For 9 crystals of space group Pm-3m, the elastic constant C12, transverse speed of sound and volume per atom were calculated with r2SCAN using VASP 6.6.1, and the table gives the results.

| crystal | C12 (GPa) | transverse speed of sound (km/s) | volume per atom (Å³) |
|---|---|---|---|
| K3TeF | 11.2 | 2.3 | 29.0 |
| Sr3AsBr3 | 9.0 | 2.3 | 35.0 |
| Sn3PbS4 | 18.2 | 2.4 | 25.1 |
| K3SeF | 9.8 | 2.5 | 26.5 |
| Hf3TaC4 | 127.9 | 4.0 | 12.0 |
| NbO | 108.1 | 4.7 | 12.5 |
| ZrV3C4 | 133.8 | 5.7 | 10.0 |
| Ti4CN3 | 119.3 | 6.4 | 9.7 |
| Ti4C3N | 134.3 | 6.4 | 10.0 |

Ti4C3N has the highest elastic constant C12, 134.3 GPa, while Sr3AsBr3 has the lowest, 9.0 GPa. Where the elastic constant C12 is higher, the volume per atom is usually smaller. Compare ZrV3C4 with Ti4CN3: the elastic constant C12 is 133.8 GPa against 119.3 GPa, while the volume per atom is 10.0 Å³ against 9.7 Å³, so ZrV3C4 has the larger volume per atom despite the higher elastic constant C12. For the rest of the table the mean elastic constant C12 is 31.3 GPa, compared with 128.8 GPa for the 4 crystals that contain carbon.